**Crystals of space group P4mm that contain oxygen: calculated lattice parameters a**

This table gives the lattice parameters a of 9 crystals of space group P4mm that contain oxygen, as obtained from rev-vdW-DF2 calculations carried out in VASP. The mean atomic mass in the table is not a result of the calculations. It follows directly from the chemical formula.

```
crystal,mean atomic mass (u),a (Å)
ZnGeO2,42.50,3.79
SrTiO3,36.70,3.91
CoIrSb2O6,59.07,3.82
ZnCdGeO3,49.74,3.98
ZnCdCuO3,48.22,3.96
CaZnSnO3,45.36,3.94
CuSnO2,53.56,3.85
ZnGe2Sn3O6,55.23,3.79
MgGeO2,32.23,3.82
```

For these crystals, the mean atomic mass and the lattice parameter a appear to vary independently of each other.